The table lists the distance to the site's neighbours and change in volume per atom of 7 cobalt-doped crystals, calculated with r2SCAN+rVV10 in the unnamed code.

| crystal | crystal structure | defect | mean distance to neighbours (Å) | change in volume (%) |
|---|---|---|---|---|
| Sn | diamond | Co-doped, cell of 32 atoms | 2.5238 | −2.219 |
| Sb2Te3 | R-3m | Co-doped, cell of 35 atoms | 2.6522 | −2.197 |
| Cu2ZnSnSe4 | I-4 | Co-doped, cell of 40 atoms | 2.3701 | −1.951 |
| Sb2S3 | Pnma | Co-doped, cell of 40 atoms | 2.2660 | −1.127 |
| SnO | P4/nmm | Co-doped, cell of 32 atoms | 1.9904 | −0.981 |
| Ga5Ni | I4/mcm | Co-doped, cell of 24 atoms | 2.5227 | −0.455 |
| BN | P6_3/mmc | Co-doped, cell of 48 atoms | 1.8251 | 2.193 |

Crystals with a larger distance to the site's neighbours tend to have a smaller change in volume per atom. An exception is Co-doped Ga5Ni. With a larger distance to the site's neighbours than Co-doped Sb2S3 (2.5227 Å and 2.2660 Å), it has the larger change in volume per atom (−0.455 % and −1.127 %).